Effective hole mass and band gap across crystals that contain silver

The table lists effective hole mass and band gap for 11 crystals that contain silver, calculated with PBEsol in SIESTA 5.4.2. Structures were relaxed beforehand with HSE06.

```
crystal               hole mass (mₑ)  band gap (eV)
ZnAg2SiTe4 (I-4)                 0.2          0.717
Zn2GaAgSe4 (I-42m)               0.2          0.740
Zn4AlGaAg2Se8 (Amm2)             0.3          0.907
MgAg2SiTe4 (I-4)                 0.3          0.970
Zn2AlAgSe4 (I-42m)               0.3          1.121
ScAgSeS (R3m)                    0.3          1.079
VAg3Te4 (P-43m)                  0.5          0.333
InAg2BS4 (I-4)                   0.8          1.147
GaAg2BS4 (I-4)                   0.8          1.704
Ag4WMoO8 (F-43m)                 2.2          1.744
Ag2WO4 (spinel)                  2.2          1.586
```

Crystals with a larger effective hole mass mostly have a larger band gap as well. VAg3Te4 and Zn4AlGaAg2Se8 break the pattern. Effective hole mass: 0.5 mₑ for VAg3Te4, 0.3 mₑ for Zn4AlGaAg2Se8. Band gap: 0.333 eV for VAg3Te4, 0.907 eV for Zn4AlGaAg2Se8, so the band gap of VAg3Te4 is smaller. For the 3 crystals that contain tellurium, the mean band gap comes to 0.673 eV. The other crystals give 1.254 eV. At the top of the band gap range is Ag4WMoO8 with 1.744 eV. At the bottom is VAg3Te4 with 0.333 eV.

Some of these crystals exist only on paper. The calculations do not show which of them can be made.